Below you'll find 9 crystals of two elements with their band gap, volume per atom and density. These are calculated values. The method was PBE+SOC, run in VASP 6.6.1. Mean atomic mass needs no calculation here. The formula alone gives it.

| crystal | band gap (eV) | volume per atom (Å³) | density (g/cm³) | mean atomic mass (u) |
|---|---|---|---|---|
| KBr (rock salt) | 4.2 | 37.64 | 2.62 | 60 |
| ZrO2 (P4_2/nmc) | 4.0 | 11.54 | 5.91 | 41 |
| RbH (rock salt) | 2.9 | 27.60 | 2.60 | 43 |
| BaS (rock salt) | 2.1 | 33.64 | 4.18 | 85 |
| MgSe (rock salt) | 1.6 | 20.90 | 4.10 | 52 |
| CuI (zinc blende) | 1.0 | 28.07 | 5.63 | 95 |
| TaN (NiAs type) | 0.0 | 10.94 | 14.80 | 97 |
| ZrB2 (P6/mmm) | 0.0 | 10.28 | 6.07 | 38 |
| HfB2 (P6/mmm) | 0.0 | 9.94 | 11.14 | 67 |

Crystals with a higher density mostly have a smaller band gap. It is a tendency, not a strict rule. Against this, ZrO2 has a higher density than MgSe (5.91 g/cm³ against 4.10 g/cm³). Its band gap, 4.0 eV, is larger than that of MgSe, 1.6 eV.